### Table of elastic constant C44, lattice parameter a, elastic constant C11 and elastic constant C12 for crystals with the rock-salt structure

This table contains 13 crystals with the rock-salt structure together with their elastic constant C44, lattice parameter a, elastic constant C11 and elastic constant C12, each calculated with MACE-MPA-0 as implemented in MACE.

```
crystal,C44 (GPa),a (Å),C11 (GPa),C12 (GPa)
ZrC,188,4.7292,528.4,152
HfN,108,4.5336,505.8,172
ZrS,16,5.2364,288.2,61
MgO,136,4.2565,265.5,89
ThS,21,5.7237,264.9,39
CaO,78,4.8323,202.1,59
ScSe,21,5.4591,187.2,15
SrO,54,5.1976,167.4,46
LaSe,18,6.1007,162.3,20
GeS,20,5.4565,156.3,28
EuS,28,5.8573,126.9,15
BaO,32,5.5908,113.8,39
LiBr,19,5.5273,42.2,18
```

ZrC has the highest elastic constant C11 of all entries, 528.4 GPa, while LiBr has the lowest elastic constant C11, 42.2 GPa. For most pairs of crystals in the table, the one with the higher elastic constant C12 also has the higher elastic constant C11.

An exception is BaO: its elastic constant C12 is higher than that of ScSe (39 GPa against 15 GPa), yet its elastic constant C11 is lower (113.8 GPa against 187.2 GPa). Along MgO 265.5 GPa, CaO 202.1 GPa, SrO 167.4 GPa, BaO 113.8 GPa, where only one element changes, going down its group, the elastic constant C11 decreases monotonically.